Using SIESTA with PBE, we calculated the work function and density of states near the Fermi level of 8 films that contain molybdenum. The table summarizes the values.

| crystal | crystal structure | film | work function (eV) | DOS within 0.2 eV of the Fermi level (states/eV per atom) |
|---|---|---|---|---|
| WMoSi4(100) | C2/m | 15.7 Å | 4.4 | 0.30 |
| IrMoO5(010) | Amm2 | 5.9 Å | 5.3 | 0.41 |
| WMoN(110) | P2/m | 9.9 Å | 3.8 | 0.59 |
| W2MoN3(010) | Cm | 7.2 Å | 4.2 | 0.61 |
| IrMo(110) | Pmma | 4.7 Å | 4.0 | 0.92 |
| NbMo2(100) | Fmmm | 8.0 Å | 3.3 | 1.06 |
| WMo6(110) | C2/m | 4.3 Å | 3.9 | 1.17 |
| ZrTaMo(010) | Cmmm | 13.9 Å | 3.7 | 1.30 |

Of the crystals in the table, IrMoO5(010) has the largest work function, at 5.3 eV, and NbMo2(100) has the smallest, at 3.3 eV. The work function and the density of states near the Fermi level mostly move in opposite directions. A crystal with a larger work function usually has a lower density of states near the Fermi level. Comparing IrMo(110) with WMoN(110) shows an exception. The work function of IrMo(110) is larger (4.0 eV against 3.8 eV), while its density of states near the Fermi level is higher (0.92 states/eV per atom against 0.59 states/eV per atom).